**Computed density, effective hole mass and mean nearest-neighbour distance: crystals of space group R-3m**

In this example we computed the density, effective hole mass and mean nearest-neighbour distance of 12 crystals of space group R-3m. Every calculation used PBE and was run in CP2K.

<table>
<tr><th>crystal</th><th>density (g/cm³)</th><th>hole mass (mₑ)</th><th>mean nearest-neighbour distance (Å)</th></tr>
<tr><td>Li5BrCl4</td><td>2.4</td><td>0.9</td><td>2.61</td></tr>
<tr><td>LiBiO2</td><td>7.3</td><td>1.2</td><td>2.40</td></tr>
<tr><td>LiCu3O2</td><td>4.8</td><td>0.6</td><td>1.86</td></tr>
<tr><td>CsLuS2</td><td>5.5</td><td>0.5</td><td>2.92</td></tr>
<tr><td>YGaN2</td><td>6.3</td><td>0.7</td><td>2.28</td></tr>
<tr><td>InBN2</td><td>6.9</td><td>0.5</td><td>2.01</td></tr>
<tr><td>CaPb3Se2S2</td><td>6.6</td><td>0.2</td><td>3.01</td></tr>
<tr><td>CaMgO2</td><td>3.3</td><td>0.9</td><td>2.26</td></tr>
<tr><td>SiGe5N8</td><td>5.9</td><td>0.8</td><td>1.94</td></tr>
<tr><td>KBiO2</td><td>6.4</td><td>2.5</td><td>2.56</td></tr>
<tr><td>Y2ScInN4</td><td>6.0</td><td>0.6</td><td>2.37</td></tr>
<tr><td>NaBiO2</td><td>6.9</td><td>2.5</td><td>2.48</td></tr>
</table>

Sorting the crystals by effective hole mass did not put the density in any clear order. We split the table into two groups. The 3 crystals that contain bismuth had a mean effective hole mass of 2.1 mₑ, and the rest had a mean of 0.6 mₑ.